**A table of minimum optical phonon frequency, formation energy, elastic constant C12 and lattice parameter a for crystals with the antifluorite structure**

The minimum optical phonon frequency, formation energy, elastic constant C12 and lattice parameter a in this table came from PET-MAD-S 1.6 calculations run in UPET, one for each of the 15 crystals with the antifluorite structure.

```
crystal  min. optical phonon at Γ (cm⁻¹)  formation energy (eV/atom)  C12 (GPa)  a (Å)
In2Pb                                 72                      0.1000       38.3   7.35
Ag2Pb                                 72                      0.3251       50.5   6.69
In2Ge                                 98                      0.1261       38.4   6.83
In2Au                                108                     -0.2883       55.1   6.57
Zn2Sn                                113                      0.1503       55.5   6.35
Zn2Si                                129                      0.1436       60.8   5.87
Ga2Au                                134                     -0.2404       80.7   6.09
Zn2Ge                                135                      0.0624       58.0   5.97
Ga2Pt                                158                     -0.6275      101.6   5.95
Mg2Sb                                180                     -0.2775       39.3   6.85
Al2Pt                                232                     -0.9636      104.6   5.91
Al2Pd                                233                     -0.6165       96.6   5.92
Li2Pb                                253                     -0.1059       22.4   6.59
Al2Cu                                255                     -0.2019       67.6   5.76
Mg2Si                                270                     -0.2075       27.1   6.33
```

The highest elastic constant C12 in the table belonged to Al2Pt (104.6 GPa), and the lowest elastic constant C12 belonged to Li2Pb (22.4 GPa). When we lined up lattice parameter a against elastic constant C12, the crystals with a larger lattice parameter a mostly had a lower elastic constant C12, though not in every case. Ag2Pb and Mg2Si were among the cases that broke the trend. With 6.69 Å, Ag2Pb had a lattice parameter a that was larger than the 6.33 Å of Mg2Si, and still its elastic constant C12 of 50.5 GPa was higher than the 27.1 GPa of Mg2Si. The lattice parameter a alone did not settle the elastic constant C12. Zn2Ge at 5.97 Å and Al2Pt at 5.91 Å were close in lattice parameter a, yet their elastic constants C12 were 58.0 GPa and 104.6 GPa. In the series Zn2Si 60.8 GPa, Zn2Ge 58.0 GPa, Zn2Sn 55.5 GPa, where only one element changed down a group, the elastic constant C12 went down each time.